Minimum direct gaps calculated for crystals of space group P3m1

For 9 crystals of space group P3m1, the minimum direct gaps were calculated with PBEsol0 using PySCF, and the results are collected in the table. All structures used here had first been relaxed with r2SCAN. No calculation was needed for the mean atomic mass, which followed from the formula.

| crystal | minimum direct gap (eV) | mean atomic mass (u) |
|---|---|---|
| SiGe2C3 | 4.15 | 34.9 |
| Al3AsP2 | 3.93 | 36.3 |
| Si3Ge | 1.99 | 39.2 |
| Ge2SnC3 | 2.34 | 50.0 |
| Si3Sn | 1.25 | 50.7 |
| SiGe3 | 1.20 | 61.5 |
| Al2InAs3 | 2.19 | 65.6 |
| Al3Sb2As | 1.65 | 66.6 |
| Cd3TeSeS | 1.16 | 96.0 |

Of the crystals in the table, SiGe2C3 had the largest minimum direct gap, at 4.15 eV, and Cd3TeSeS the smallest minimum direct gap, at 1.16 eV. Across the table, the mean atomic mass was generally lower for crystals whose minimum direct gap was larger.

Comparing Al2InAs3 with Si3Sn went against the tendency: the minimum direct gap of Al2InAs3 was larger (2.19 eV against 1.25 eV), yet its mean atomic mass was higher (65.6 u against 50.7 u). A further deviation appeared when Al3Sb2As was compared with SiGe3. The mean atomic mass of Al3Sb2As came out higher (66.6 u against 61.5 u), although Al3Sb2As had the larger minimum direct gap (1.65 eV against 1.20 eV).